Band gap and volume per atom for a set of crystals that contain hafnium

This table holds calculated band gap and volume per atom for 14 crystals that contain hafnium. The calculations were done in CP2K 2026.2 at the PBEsol level. The mean atomic mass is given by the formula of each crystal and was not computed.

```
crystal,band gap (eV),volume per atom (Å³),mean atomic mass (u)
HfRuSi (half-Heusler),0.00,17.95,103
Zr2Hf3SnO2 (C2),0.00,17.60,109
HfTaW2Mo2 (Imm2),0.00,17.35,153
Hf3PtSi4 (Pm),0.00,16.52,105
ScHfTi2Si4 (Pm),0.00,15.91,54
ZrHf3O8 (Cm),4.75,14.22,63
Sr2HfSnO6 (C2/m),3.87,13.50,57
HfPbO4 (I4_1md),0.55,13.29,75
HfCdCuSnO6 (R3),0.00,12.23,57
HfNbIr2O8 (C2/m),0.00,11.28,65
ZrHf2TaN4 (R-3m),0.00,11.16,86
ZrHf3O8 (P-4m2),4.36,10.87,63
HfTi2CN2 (P3m1),0.00,10.30,52
HfSiGe2O8 (Cmmm),1.97,9.89,40
```

The volume per atom ranges from 9.89 Å³ for HfSiGe2O8 to 17.95 Å³ for HfRuSi. In most cases, the crystals with a larger volume per atom are also those with a higher mean atomic mass. Compare ScHfTi2Si4 with ZrHf2TaN4. The volume per atom of ScHfTi2Si4 is larger (15.91 Å³ against 11.16 Å³), while its mean atomic mass is lower (54 u against 86 u), contrary to the tendency.